Calculations with PBE+U in VASP 6.6.1 gave the band gap on the k-point mesh, volume per atom, maximum atomic spin moment and formation energy of 9 crystals that contain lutetium. These values are collected in the table. Gaps under 0.1 eV are given as zero.

```
crystal               gap on the k-point mesh (eV)  volume per atom (Å³)  max. spin moment of an atom (μB)  formation energy (eV/atom)
EuLuWC2 (Pnma)                                 0.0                  17.8                              6.67                      -0.028
Gd2Lu3Tl3 (P6_3/mcm)                           0.0                  28.9                              7.02                      -0.242
GdLu4Ni19B6 (P6/mmm)                           0.0                  11.9                              6.89                      -0.493
Li4EuLu3Sn4 (P6_3mc)                           0.0                  23.3                              6.74                      -0.565
LuV4Ag3O12 (C2/m)                              0.0                  11.1                              0.99                      -2.056
LuZn4FeO7 (P6_3/mmc)                           0.9                  12.5                              4.32                      -2.189
LuMn4B3O10 (Cm)                                2.9                  11.1                              4.64                      -2.691
CaLuVO4 (Aem2)                                 1.9                  12.4                              1.85                      -3.262
LuVO3 (Pnma)                                   2.0                  11.2                              1.82                      -3.327
```

The formation energy ranges from -3.327 eV/atom for LuVO3 to -0.028 eV/atom for EuLuWC2. In most pairs of crystals, the one with the larger band gap on the k-point mesh has the lower formation energy. LuMn4B3O10 is an exception. Its band gap on the k-point mesh is larger than that of CaLuVO4, 2.9 eV against 1.9 eV. Yet its formation energy is higher, -2.691 eV/atom against -3.262 eV/atom. 5 crystals in the table contain oxygen. Their mean formation energy is -2.705 eV/atom. The others average -0.332 eV/atom.